**Substitution energy, change in volume per atom and distance to the site's neighbours of point defects in crystals that contain yttrium**

For 16 point defects in crystals that contain yttrium, the substitution energy, change in volume per atom and distance to the site's neighbours were calculated with MACE-MPA-0+D3(BJ). The calculations were run in MACE, and the results are collected in the table below.

```json
[
  {"crystal": "Y2CdS4", "crystal structure": "spinel", "defect": "Tl-doped, cell of 28 atoms", "substitution energy (eV)": 0.9, "change in volume (%)": 2.3, "mean distance to neighbours (Å)": 2.7430},
  {"crystal": "YTaO4", "crystal structure": "P2_1", "defect": "H-doped, cell of 24 atoms", "substitution energy (eV)": 4.7, "change in volume (%)": -0.6, "mean distance to neighbours (Å)": 2.1059},
  {"crystal": "Y2Sc3In2N7", "crystal structure": "Imm2", "defect": "Pb-doped, cell of 28 atoms", "substitution energy (eV)": 1.6, "change in volume (%)": 2.3, "mean distance to neighbours (Å)": 2.4575},
  {"crystal": "YScAl2N4", "crystal structure": "R-3m", "defect": "S-doped, cell of 32 atoms", "substitution energy (eV)": 1.6, "change in volume (%)": 3.4, "mean distance to neighbours (Å)": 2.4032},
  {"crystal": "Y2NiPdBi2", "crystal structure": "R3m", "defect": "Co-doped, cell of 24 atoms", "substitution energy (eV)": 0.7, "change in volume (%)": -0.3, "mean distance to neighbours (Å)": 2.7887},
  {"crystal": "YAl3N4", "crystal structure": "P3m1", "defect": "C-doped, cell of 32 atoms", "substitution energy (eV)": 3.8, "change in volume (%)": 0.7, "mean distance to neighbours (Å)": 1.9697},
  {"crystal": "YSc3Al2N6", "crystal structure": "C2", "defect": "Sn-doped, cell of 36 atoms", "substitution energy (eV)": 2.6, "change in volume (%)": 1.3, "mean distance to neighbours (Å)": 2.2401},
  {"crystal": "Y3InN4", "crystal structure": "R-3m", "defect": "Sn-doped, cell of 32 atoms", "substitution energy (eV)": 4.6, "change in volume (%)": -0.7, "mean distance to neighbours (Å)": 2.3312},
  {"crystal": "YPtSb", "crystal structure": "half-Heusler", "defect": "Hf-doped, cell of 24 atoms", "substitution energy (eV)": 0.7, "change in volume (%)": -1.1, "mean distance to neighbours (Å)": 2.6752},
  {"crystal": "YGa4InN6", "crystal structure": "P3m1", "defect": "O-doped, cell of 36 atoms", "substitution energy (eV)": -2.0, "change in volume (%)": 0.8, "mean distance to neighbours (Å)": 2.1481},
  {"crystal": "YScAlN3", "crystal structure": "P3m1", "defect": "C-doped, cell of 24 atoms", "substitution energy (eV)": 4.0, "change in volume (%)": 1.4, "mean distance to neighbours (Å)": 2.3178},
  {"crystal": "Y2ScInN4", "crystal structure": "I-4m2", "defect": "O-doped, cell of 32 atoms", "substitution energy (eV)": -3.4, "change in volume (%)": 0.1, "mean distance to neighbours (Å)": 2.4106},
  {"crystal": "YSc2N3", "crystal structure": "P2/m", "defect": "S-doped, cell of 24 atoms", "substitution energy (eV)": 0.0, "change in volume (%)": 3.4, "mean distance to neighbours (Å)": 2.4735},
  {"crystal": "Cs2LiYCl6", "crystal structure": "Fm-3m", "defect": "Tl-doped, cell of 40 atoms", "substitution energy (eV)": 2.4, "change in volume (%)": -1.1, "mean distance to neighbours (Å)": 3.6232},
  {"crystal": "Y3AlN4", "crystal structure": "R-3m", "defect": "Ge-doped, cell of 32 atoms", "substitution energy (eV)": 5.9, "change in volume (%)": 4.9, "mean distance to neighbours (Å)": 2.6155},
  {"crystal": "YGaO3", "crystal structure": "Pnma", "defect": "Al-doped, cell of 40 atoms", "substitution energy (eV)": -3.0, "change in volume (%)": -0.9, "mean distance to neighbours (Å)": 1.9374}
]
```

The substitution energy ranges from -3.4 eV for O-doped Y2ScInN4 to 5.9 eV for Ge-doped Y3AlN4. In this table, the change in volume per atom and the substitution energy show no clear relation. Among the 5 entries that contain aluminium, the mean substitution energy is 3.6 eV. Among the other entries, it is 0.7 eV.